### Computed density, density of states near the Fermi level and Fermi velocity for crystals of space group P4/mmm

For 9 crystals of space group P4/mmm, we calculated the density, density of states near the Fermi level and Fermi velocity with r2SCAN, using VASP 6.6.1, and the results are collected in the table below.

| crystal | density (g/cm³) | DOS within 0.2 eV of the Fermi level (states/eV per atom) | mean Fermi velocity (×10⁵ m/s) |
|---|---|---|---|
| NbAlC2 | 5.682 | 0.2 | 4.91 |
| ZnAgH2 | 6.316 | 0.2 | 11.48 |
| InPbS2 | 6.483 | 0.3 | 6.60 |
| ZrGeN2 | 6.594 | 0.4 | 7.00 |
| ZrRuSi2 | 6.847 | 0.5 | 5.31 |
| GaInBi2 | 9.104 | 0.5 | 10.15 |
| GaCu2Ag | 9.203 | 0.3 | 11.03 |
| CuMo | 9.725 | 0.7 | 5.92 |
| AlAgRe2 | 14.142 | 0.9 | 4.22 |

There is a broad tendency for the density to be higher in crystals whose density of states near the Fermi level is higher. Compare ZrRuSi2 with GaCu2Ag. The density of states near the Fermi level is higher for ZrRuSi2 (0.5 states/eV per atom against 0.3 states/eV per atom), but the density of ZrRuSi2 is lower (6.847 g/cm³ against 9.203 g/cm³).